**Calculated values: volume per atom and density of crystals that contain tellurium**

This table gives calculated volume per atom and density for 10 crystals that contain tellurium. The calculations used LDA and were run in VASP. The chemical formula fixes the mean atomic mass, so this quantity requires no calculation.

| crystal | structure | volume per atom (Å³) | mean atomic mass (u) | density (g/cm³) |
|---|---|---|---|---|
| AsTe | P6_3/mmc | 30.1 | 101.26 | 5.58 |
| CdTe | wurtzite | 32.8 | 120.00 | 6.07 |
| TeO2 | P4_12_12 | 13.7 | 53.20 | 6.45 |
| TiTe | rock salt | 21.0 | 87.73 | 6.94 |
| AsTe | CsCl type | 22.1 | 101.26 | 7.62 |
| LaTe | CsCl type | 28.4 | 133.25 | 7.80 |
| MoTe2 | P-6m2 | 24.6 | 117.05 | 7.91 |
| Tl2Te | antifluorite | 36.4 | 178.79 | 8.15 |
| HfTe2 | CdI2 type | 27.6 | 144.56 | 8.69 |
| BiTe | R-3m | 31.4 | 168.29 | 8.89 |

- As a rule, though with some exceptions, the mean atomic mass is higher for crystals whose volume per atom is larger.
- The tendency does not hold for AsTe (P6_3/mmc) and HfTe2: AsTe (P6_3/mmc) has the larger volume per atom of the two, 30.1 Å³ against 27.6 Å³, but its mean atomic mass, 101.26 u, is lower than that of HfTe2, 144.56 u.
- Values of the volume per atom extend from 36.4 Å³ in the case of Tl2Te to 13.7 Å³ in the case of TeO2.